Density and volume per atom of crystals that contain selenium

Here we give the density and volume per atom of 14 crystals that contain selenium. The values come from MACE-MPA-0+D3(BJ) calculations in MACE 0.3.16. The calculations do not give the mean atomic mass. We obtain it from the formula.

```
crystal,structure,density (g/cm³),mean atomic mass (u),volume per atom (Å³)
WMo3Te2Se3S3,Pm,7.10,88.33,20.7
GeSn3Se8,P2/m,5.94,88.38,24.7
In2TeSe,Pmn2_1,5.57,109.05,32.5
Ga2In2TeSe3,P3m1,5.47,91.70,27.8
Sc2GaInSe6,P-6m2,4.93,74.83,25.2
ZnBeSe2,R3m,4.86,58.08,19.8
Ga5InSe4S2,Cm,4.74,70.29,24.6
MgCd3Se2S2,Pm,4.60,72.95,26.3
ZnBe3TeSe2S,Cm,4.50,51.25,18.9
GeSe2,Ibam,4.40,76.86,29.0
Ga4SeS3,Cm,4.12,56.76,22.9
CdSe4S,Pmn2_1,4.07,76.73,31.3
B2Se3,P3_121,4.03,51.71,21.3
Mg4Se3S,Pm-3m,3.96,45.77,19.2
```

Crystals with a larger volume per atom mostly have a higher mean atomic mass as well. There are exceptions. WMo3Te2Se3S3 and MgCd3Se2S2 are a counterexample. With 26.3 Å³ against 20.7 Å³, MgCd3Se2S2 has the larger volume per atom. But its mean atomic mass is lower: 72.95 u, against 88.33 u for WMo3Te2Se3S3. The volume per atom ranges from 18.9 Å³ for ZnBe3TeSe2S to 32.5 Å³ for In2TeSe.